**Results for crystals that contain gallium: band gaps**

For 15 crystals that contain gallium I calculated the band gaps with HSEsol, using the unnamed code. The results are in the table. The structures were not relaxed in these runs, as that had already been done with PBEsol. The mean atomic mass was not a result of the calculations but followed from the formula.

| crystal | mean atomic mass (u) | band gap (eV) |
|---|---|---|
| LuGaO3 (R3) | 58.5 | 4.821 |
| AlGaO3 (R-3c) | 28.9 | 4.731 |
| GaAlN2 (R3m) | 31.2 | 3.949 |
| Sc2AlGa2N5 (I-4m2) | 32.6 | 3.401 |
| ScGa2BN4 (Cm) | 31.4 | 3.287 |
| GaInO3 (R3) | 46.5 | 3.222 |
| GaCuO2 (P6_3/mmc) | 41.3 | 2.388 |
| GaAlP2 (R3m) | 39.7 | 2.194 |
| AlGaHgSe4 (I-4) | 87.6 | 2.185 |
| AlGa3P4 (R3m) | 45.0 | 2.140 |
| AlGa4As3P2 (I-4m2) | 59.3 | 1.977 |
| AlGa3Sb4 (R3m) | 90.4 | 0.884 |
| Sc2Ga2SbN5 (I-4m2) | 42.1 | 0.682 |
| GaAuTe2 (I4/mcm) | 130.5 | 0.000 |
| GaCuSe2 (P3m1) | 72.8 | 0.000 |

With almost equal mean atomic mass, 58.5 u for LuGaO3 and 59.3 u for AlGa4As3P2, the two still differed clearly in band gap, 4.821 eV against 1.977 eV. There was a general tendency for a higher mean atomic mass to go with a smaller band gap. One exception was LuGaO3: its mean atomic mass was higher than that of GaAlP2 (58.5 u against 39.7 u), yet its band gap was larger (4.821 eV against 2.194 eV). The 4 crystals that contain oxygen had a mean band gap of 3.790 eV, against 1.882 eV for the rest.

Some of these crystals exist only on paper, and calculations like these did not tell whether all of them can be made.